### Table: maximum shift of a host atom and outward shift of the neighbours for point defects in crystals that contain gallium

This page gives calculated maximum shift of a host atom and outward shift of the neighbours for 8 point defects in crystals that contain gallium. The calculations were done in the chgnet package at the CHGNet 0.3.0+D3(BJ) level.

| crystal | crystal structure | defect | max. shift of a host atom (Å) | mean outward shift of neighbours (Å) |
|---|---|---|---|---|
| Al2Ga3In3N8 | P3m1 | In-on-Ga antisite (site 2 of 3), cell of 48 atoms | 0.17 | 0.2 |
| Al2Ga4P3N3 | P3m1 | Ga-on-P antisite (site 2 of 3), cell of 36 atoms | 0.20 | 0.1 |
| Ga5P4N | R3m | P vacancy (site 4 of 4), cell of 29 atoms | 0.09 | −0.1 |
| AlGa4P5 | Imm2 | P vacancy (next to 2 Al and 2 Ga), cell of 29 atoms | 0.14 | −0.1 |
| GaIn3As4 | Amm2 | As vacancy (next to 2 Ga and 2 In), cell of 31 atoms | 0.31 | −0.2 |
| Ga2In2Se3S | R3m | Se vacancy (site 3 of 3), cell of 31 atoms | 0.23 | −0.2 |
| GaIn2As3 | Imm2 | In vacancy, cell of 29 atoms | 0.66 | −0.5 |
| GaIn3TeSe3 | P3m1 | In vacancy (site 2 of 3), cell of 31 atoms | 1.59 | −0.7 |

There is a rough trend that the outward shift of the neighbours is smaller where the maximum shift of a host atom is larger. The In-on-Ga antisite in Al2Ga3In3N8 and the P vacancy in Ga5P4N go the other way. Although the maximum shift of a host atom of the In-on-Ga antisite in Al2Ga3In3N8 (0.17 Å) is larger than that of the P vacancy in Ga5P4N (0.09 Å), the outward shift of the neighbours of the In-on-Ga antisite in Al2Ga3In3N8 (0.2 Å) is larger than that of the P vacancy in Ga5P4N (−0.1 Å). Crystals that contain indium (5 of them) have a mean maximum shift of a host atom of 0.59 Å, compared with 0.14 Å for the others.